Calculated values of density, longitudinal speed of sound, Poisson's ratio and transverse speed of sound for 14 crystals of space group Pmn2_1 follow. Method: PET-OMat-S. Program: UPET 0.3.1.

| crystal | density (g/cm³) | longitudinal speed of sound (km/s) | Poisson's ratio | transverse speed of sound (km/s) |
|---|---|---|---|---|
| GaBPN | 4.4 | 8.4 | 0.193 | 5.17 |
| Ga2AsP | 4.6 | 5.2 | 0.232 | 3.08 |
| RuAsN | 8.2 | 6.9 | 0.232 | 4.05 |
| RuAsP | 7.2 | 6.5 | 0.236 | 3.80 |
| Al2AsP | 3.0 | 6.7 | 0.257 | 3.81 |
| HfTiN | 9.5 | 5.9 | 0.257 | 3.40 |
| In2AsP | 5.0 | 4.3 | 0.272 | 2.38 |
| Mg2Cu2SnSb | 5.7 | 4.4 | 0.289 | 2.42 |
| Cs2SnPbI6 | 4.7 | 1.8 | 0.294 | 0.97 |
| Fe4Co2SiGe | 8.1 | 6.5 | 0.314 | 3.37 |
| HfPtSi2 | 11.4 | 4.4 | 0.357 | 2.09 |
| TiIrGe2 | 9.7 | 4.5 | 0.369 | 2.03 |
| NiPdB2 | 8.3 | 5.7 | 0.376 | 2.57 |
| Ag2As2PBr | 5.1 | 3.0 | 0.397 | 1.26 |

Longitudinal speed of sound and transverse speed of sound tend to rise together: a higher longitudinal speed of sound mostly means a higher transverse speed of sound. TiIrGe2 and In2AsP run against the tendency. TiIrGe2 has the higher longitudinal speed of sound, 4.5 km/s against 4.3 km/s, yet the lower transverse speed of sound, 2.03 km/s against 2.38 km/s. The longitudinal speed of sound is highest for GaBPN and lowest for Cs2SnPbI6, at 8.4 km/s and 1.8 km/s. The longitudinal speed of sound falls at every step down the group: Al2AsP 6.7 km/s, Ga2AsP 5.2 km/s, In2AsP 4.3 km/s. The 3 crystals that contain nitrogen have a mean longitudinal speed of sound of 7.1 km/s, the others one of 4.8 km/s.